**Point defects in crystals that contain nickel: calculated change in volume per atom, distance to the site's neighbours and density of states near the Fermi level**

The values below are change in volume per atom, distance to the site's neighbours and density of states near the Fermi level of 9 point defects in crystals that contain nickel, computed with PBEsol as implemented in GPAW 26.7.0.

| crystal | crystal structure | defect | change in volume (%) | mean distance to neighbours (Å) | DOS within 0.4 eV of the Fermi level (states/eV per atom) |
|---|---|---|---|---|---|
| Ni3IrSi3Ge | Pm | 16.7% Sb | 4.62 | 2.622 | 0.32 |
| TlNi2Se2 | I4/mmm | Br-doped, cell of 25 atoms | 3.48 | 3.234 | 0.70 |
| Al2NiCu | P4/mmm | 25% Pt | 2.90 | 2.577 | 0.25 |
| Al3Ni | Cmmm | 25% Pd | 2.05 | 2.758 | 0.39 |
| Fe5Ni3Pt2 | P4/mmm | 20% Ru | 1.54 | 2.683 | 0.98 |
| NiMoSi | half-Heusler | 25% Ga | 1.04 | 2.473 | 1.07 |
| AlNi | CsCl type | Ru-doped, cell of 32 atoms | 0.98 | 2.524 | 0.45 |
| NiS | NiAs type | 16.7% P, −1.5% biaxial strain in the (0001) plane | 0.45 | 2.246 | 0.63 |
| Al3InNi4 | Im-3m | Ga-doped, cell of 32 atoms | -1.61 | 2.453 | 0.46 |

The distance to the site's neighbours ranges from 2.246 Å for NiS with 16.7% P to 3.234 Å for Br-doped TlNi2Se2. Crystals with a larger distance to the site's neighbours mostly have a larger change in volume per atom as well, though not without exception.

Compare Al3Ni with 25% Pd and Ni3IrSi3Ge with 16.7% Sb: the distance to the site's neighbours is 2.758 Å for Al3Ni with 25% Pd and 2.622 Å for Ni3IrSi3Ge with 16.7% Sb, yet the change in volume per atom of Al3Ni with 25% Pd, 2.05 %, is smaller than that of Ni3IrSi3Ge with 16.7% Sb, 4.62 %. NiMoSi with 25% Ga and Ga-doped Al3InNi4 have nearly the same distance to the site's neighbours, 2.473 Å and 2.453 Å, but clearly different change in volume per atom: 1.04 % against -1.61 %.